Distance to the site's neighbours and change in volume per atom of cadmium-doped crystals

What the table holds is the distance to the site's neighbours and change in volume per atom of 7 cadmium-doped crystals, and every value comes from an optPBE-vdW calculation run in VASP 6.6.1.

```
crystal   crystal structure                      defect  mean distance to neighbours (Å)  change in volume (%)
PtSi                   Pnma  Cd-doped, cell of 32 atoms                             2.80                 1.260
ZnO             zinc blende  Cd-doped, cell of 32 atoms                             2.21                 2.169
CuBS2                 I-42d  Cd-doped, cell of 40 atoms                             2.50                 1.879
Y2ZnNiO6                R-3  Cd-doped, cell of 40 atoms                             2.27                 4.098
BN              zinc blende  Cd-doped, cell of 54 atoms                             1.95                 5.212
Ti2In5               P4/mbm  Cd-doped, cell of 28 atoms                             3.08                -0.077
Y3SnC                 Pm-3m  Cd-doped, cell of 40 atoms                             3.45                 0.209
```

- Broadly, crystals with a larger distance to the site's neighbours have a smaller change in volume per atom, though not every pair follows this.
- Not every pair fits. With 2.27 Å, Cd-doped Y2ZnNiO6 has a larger distance to the site's neighbours than Cd-doped ZnO (2.21 Å), and still its change in volume per atom of 4.098 % is larger than that of Cd-doped ZnO, 2.169 %.
- If we look down the change in volume per atom column, Cd-doped BN has the largest change in volume per atom, 5.212 %, while Cd-doped Ti2In5 has the smallest change in volume per atom, -0.077 %.